We calculated the basal-plane Drude plasma energy and minimum optical phonon frequency of 10 crystals that contain zirconium with PBE, using VASP. The table shows the results.

```
crystal           basal-plane Drude plasma energy (eV)  min. optical phonon at Γ (cm⁻¹)
ZrHfN2 (P4/mmm)                                  8.911                            171.4
ZrTiN2 (P4/mmm)                                  7.554                            216.6
ZrHfCN (P4/mmm)                                  6.031                            180.6
ZrTaSi2 (R-3m)                                   4.359                            136.5
ZrWGe2 (P-6m2)                                   4.302                            123.5
ZrWSi (P3m1)                                     4.211                            127.6
ZrMoSi2 (R-3m)                                   4.203                            137.2
Zr2Cd (I4/mmm)                                   4.105                             95.1
ZrMoN2 (P-6m2)                                   3.397                            120.5
ZrHfGe2 (P4/mmm)                                 2.572                             81.5
```

As a tendency, the minimum optical phonon frequency increases with the basal-plane Drude plasma energy, so crystals with a higher basal-plane Drude plasma energy mostly show a higher minimum optical phonon frequency. An exception is ZrWGe2, whose basal-plane Drude plasma energy of 4.302 eV is higher than that of ZrMoSi2 (4.203 eV), while its minimum optical phonon frequency, 123.5 cm⁻¹, is lower than that of ZrMoSi2, 137.2 cm⁻¹. The highest basal-plane Drude plasma energy belongs to ZrHfN2, at 8.911 eV, while ZrHfGe2 has the lowest, at 2.572 eV.